**Results for crystals of space group R-3m that contain platinum: lattice parameter a, density and density of states near the Fermi level**

Below are 8 crystals of space group R-3m that contain platinum with their lattice parameter a, density and density of states near the Fermi level. All values were calculated with LDA in the unnamed plane-wave code.

```
crystal	a (Å)	density (g/cm³)	DOS within 0.2 eV of the Fermi level (states/eV per atom)
Cu4Pt	2.5939	12.5	0.3
NiPdPt2Si2	3.3740	11.6	0.5
FeNiPt2Si2	3.5465	11.0	0.6
AuPt	2.7877	20.9	0.6
NiPt2IrSi2	3.3661	13.3	0.6
CoNiPt2Si2	3.5998	11.2	0.8
NiPt2RuSi2	3.2871	11.7	0.9
CoPt	2.6488	16.5	1.0
```

- Of all the crystals here, CoNiPt2Si2 has the largest lattice parameter a (3.5998 Å) and Cu4Pt the smallest (2.5939 Å).
- In most cases a higher density goes with a smaller lattice parameter a, although there are exceptions.
- AuPt has a higher density than Cu4Pt (20.9 g/cm³ against 12.5 g/cm³), but its lattice parameter a, 2.7877 Å, is larger than that of Cu4Pt, 2.5939 Å.
- The 5 crystals that contain silicon have a mean lattice parameter a of 3.4347 Å, compared with 2.6768 Å for the rest.